Computed values of degree of spin polarisation near the Fermi level and density of states near the Fermi level for crystals that contain iron

The table below lists the degree of spin polarisation near the Fermi level and density of states near the Fermi level of 6 crystals that contain iron, as calculated with LDA in GPAW. Before the calculations, the structures were relaxed with PBE+D3(BJ).

\begin{tabular}{lrrr}
\hline
crystal & structure & degree of spin polarisation (\%) & DOS within 0.2 eV of the Fermi level (states/eV per atom) \\
\hline
NbFeTe3 & P2\_1/m & 14.60 & 0.509 \\
Fe2AsCl & P4mm & 14.18 & 0.516 \\
TaFeP2I2 & P-6m2 & 20.18 & 0.642 \\
TaFeS4 & P-6m2 & 13.58 & 0.690 \\
NbFeS4 & P-6m2 & 12.39 & 0.716 \\
FeTe & P4/nmm & 8.97 & 0.858 \\
\hline
\end{tabular}

The density of states near the Fermi level is highest for FeTe, with 0.858 states/eV per atom, and lowest for NbFeTe3, with 0.509 states/eV per atom. As a rule, those crystals whose degree of spin polarisation near the Fermi level is higher have a density of states near the Fermi level that is lower. Not every crystal fits. TaFeP2I2 has a higher degree of spin polarisation near the Fermi level than NbFeTe3 (20.18 % against 14.60 %), but a higher density of states near the Fermi level (0.642 states/eV per atom against 0.509 states/eV per atom).